Calculated density, lattice parameter b and band gap for crystals of space group Fmm2 that contain gold

Calculated density, lattice parameter b and band gap of 6 crystals of space group Fmm2 that contain gold (PBE, SIESTA). The mean atomic mass is not calculated but follows from the formula.

```
crystal       density (g/cm³)  mean atomic mass (u)   b (Å)  band gap (eV)
Cu3Ag2Au                10.31                   101  10.183            0.0
Ag2AuSb3                 9.32                   130  10.221            0.0
Cs2Au2Br3Cl3             4.92                   101  11.513            0.4
K2Zr2Au2PN3              4.81                    73   8.849            0.7
Rb2Zr2Au2PN3             5.16                    82   9.043            0.9
Cs2Zr2Au2PN3             5.47                    92   9.156            1.0
```

Cs2Au2Br3Cl3 has the largest lattice parameter b (11.513 Å), K2Zr2Au2PN3 the smallest lattice parameter b (8.849 Å). A larger lattice parameter b tends to go with a higher mean atomic mass, with some exceptions. Compared with Ag2AuSb3, Cs2Au2Br3Cl3 has the larger lattice parameter b (11.513 Å against 10.221 Å), yet its mean atomic mass of 101 u is lower than the 130 u of Ag2AuSb3. For Cu3Ag2Au the lattice parameter b is 10.183 Å and the mean atomic mass 101 u, for Ag2AuSb3 they are 10.221 Å and 130 u. Similar lattice parameter b, clearly different mean atomic mass. Mean lattice parameter b: 9.016 Å for the 3 crystals that contain zirconium, 10.639 Å for the rest. With only one element changing down its group, the lattice parameter b increases throughout: K2Zr2Au2PN3 8.849 Å, Rb2Zr2Au2PN3 9.043 Å, Cs2Zr2Au2PN3 9.156 Å.

The calculations leave open whether every crystal here can be made. Some exist only on paper.